The mean nearest-neighbour distance and band gap of 9 films with (11-20) faces were determined by PBE calculations in VASP and are presented below.

| crystal | crystal structure | film | mean nearest-neighbour distance (Å) | band gap (eV) |
|---|---|---|---|---|
| TaN(11-20) | – | 9 Å, Ta at the surface | 2.1622 | 0.000 |
| ZnPtSn2(11-20) | P-3m1 | 8.8 Å | 2.6784 | 0.000 |
| CuAuSn2(11-20) | P-3m1 | 8.6 Å | 2.6988 | 0.000 |
| GaInN2(11-20) | R-3m | 4.8 Å | 2.1574 | 0.000 |
| TaNbAsP(11-20) | P3m1 | 8.4 Å | 2.5168 | 0.000 |
| TaC(11-20) | P6_3mc | 8.6 Å | 2.0459 | 0.000 |
| Sb(11-20) | – | 9 Å, Sb at the surface | 2.8990 | 0.000 |
| Zn2CdO3(11-20) | P3m1 | 5.1 Å | 1.9512 | 1.179 |
| BaCO3(11-20) | R3m | 5.4 Å | 1.5831 | 3.946 |

The data indicate an inverse tendency: where the band gap is larger, the mean nearest-neighbour distance is mostly smaller.